The density and minimum optical phonon frequency of 12 crystals that contain oxygen are collected here. Each value is the result of a calculation with LDA in SIESTA 5.4.2.

```
crystal,structure,density (g/cm³),min. optical phonon at Γ (cm⁻¹)
Bi2O3,Fd-3m,9.184,45.4
SrCd3O4,Pm-3m,7.531,99.8
In2CdO4,spinel,7.048,80.0
Ba2ZrSnO6,P4/mmm,6.834,94.4
SrAgO2,P4/mmm,6.677,89.9
SnSO,P2_13,5.880,104.5
SrCu2O3,Cmmm,5.793,120.4
Sr2VAlO6,Fm-3m,5.469,116.8
Li2GaBiO4,P-3m1,5.468,-140.9
SiO2,rutile,4.329,197.0
Mg4SiSnO8,F-43m,4.312,161.7
SiO2,CdI2 type,3.691,565.8
```

Among these crystals, Bi2O3 has the highest density (9.184 g/cm³) and SiO2 (CdI2 type) the lowest density (3.691 g/cm³). There is a broad trend in the table. A higher minimum optical phonon frequency tends to go with a lower density, though not in every case.

Not every crystal fits. SrCd3O4 has the higher minimum optical phonon frequency (99.8 cm⁻¹, against -140.9 cm⁻¹ for Li2GaBiO4) but the higher density (7.531 g/cm³, against 5.468 g/cm³). Of the crystals listed, 3 contain silicon. Their mean density is 4.111 g/cm³, while the remaining crystals average 6.654 g/cm³. Negative values in the table are imaginary frequencies, written with a minus sign. Where one appears, the structure is not stable as given.